Films that contain phosphorus, ionisation energy and minimum direct gap from calculation

Table contents: ionisation energy and minimum direct gap of 9 films that contain phosphorus, from PBE+D4 calculations performed with CP2K.

```
crystal        crystal structure                     film  ionisation energy (eV)  minimum direct gap (eV)
In5P3N2(110)                   –   10 Å, N at the surface                     4.8                     0.22
Cd2AsP(010)                    –    8 Å, P at the surface                     4.6                     0.68
P3N5(100)                   Imm2                    5.2 Å                     6.9                     1.75
GaP(110)             zinc blende                    5.8 Å                     5.3                     0.93
In5Sb2P3(110)                  –  10 Å, Sb at the surface                     4.1                     0.34
In3SbP2(100)                Imm2                    8.7 Å                     4.9                     1.10
BP(11-20)               wurtzite                    4.8 Å                     5.9                     0.79
In5As2P3(110)                  –  10 Å, As at the surface                     4.7                     0.92
InP(110)                       –   10 Å, P at the surface                     5.1                     1.09
```

Among the listed crystals, ionisation energy is highest for P3N5(100) (6.9 eV) and lowest for In5Sb2P3(110) (4.1 eV). In most cases the ionisation energy is higher where the minimum direct gap is larger.

Compared with BP(11-20), In3SbP2(100) has a larger minimum direct gap (1.10 eV against 0.79 eV), while its ionisation energy is lower (4.9 eV against 5.9 eV). The tendency is also broken by Cd2AsP(010) relative to In5P3N2(110): minimum direct gap of 0.68 eV against 0.22 eV, but ionisation energy of 4.6 eV against 4.8 eV, so the ionisation energy of Cd2AsP(010) is lower despite its larger minimum direct gap. The ionisation energy averages 4.7 eV over the 5 entries that contain indium and 5.7 eV over all other entries.